## Change in volume per atom, maximum gap near the Fermi level and distance to the site's neighbours in a set of point defects in crystals that contain indium

This brief collects calculated values of change in volume per atom, maximum gap near the Fermi level and distance to the site's neighbours for 9 point defects in crystals that contain indium. All calculations were done with PBE in SIESTA.

```
crystal     crystal structure                                            defect  change in volume (%)  max. gap near the Fermi level (eV)  mean distance to neighbours (Å)
In5AsP4                 I-4m2                                            20% Cd                −0.556                               0.285                           2.6046
GaIn3P4                  Amm2                                          6.25% Se                 2.060                               0.314                           2.7304
Ga2In5P7                 Imm2                        Sn-doped, cell of 28 atoms                 1.294                               0.348                           2.6293
AlInP2                   P3m1                                          16.7% Zn                −0.181                               0.478                           2.4385
ZnIn2O4                spinel                                            25% Ge                −2.015                               0.671                           2.0781
InHF2                  P4/mmm                        Sn-doped, cell of 32 atoms                 1.635                               0.746                           1.7905
Sc2InN3                 P-3m1                         C-doped, cell of 24 atoms                 0.980                               0.815                           2.3041
Sc4Al2InN7                R3m                                           4.76% O                −0.199                               0.877                           2.2767
ScInN2                   R-3m  25% Ti, +1.6% biaxial strain in the (0001) plane                −1.771                               0.922                           2.2439
```

Of all entries, In5AsP4 with 20% Cd shows the smallest maximum gap near the Fermi level, 0.285 eV, while ScInN2 with 25% Ti shows the largest, 0.922 eV. On the whole, the distance to the site's neighbours and the maximum gap near the Fermi level move in opposite directions: a larger distance to the site's neighbours mostly goes with a smaller maximum gap near the Fermi level. One exception is C-doped Sc2InN3. Its distance to the site's neighbours of 2.3041 Å is larger than the 2.0781 Å of ZnIn2O4 with 25% Ge, but its maximum gap near the Fermi level, 0.815 eV, is larger than that of ZnIn2O4 with 25% Ge, 0.671 eV. Sc4Al2InN7 with 4.76% O and Sn-doped InHF2 also run against the tendency: Sc4Al2InN7 with 4.76% O has the larger distance to the site's neighbours (2.2767 Å against 1.7905 Å), yet its maximum gap near the Fermi level is larger (0.877 eV against 0.746 eV). The 4 crystals that contain phosphorus have a mean maximum gap near the Fermi level of 0.356 eV, while the others have a mean of 0.806 eV.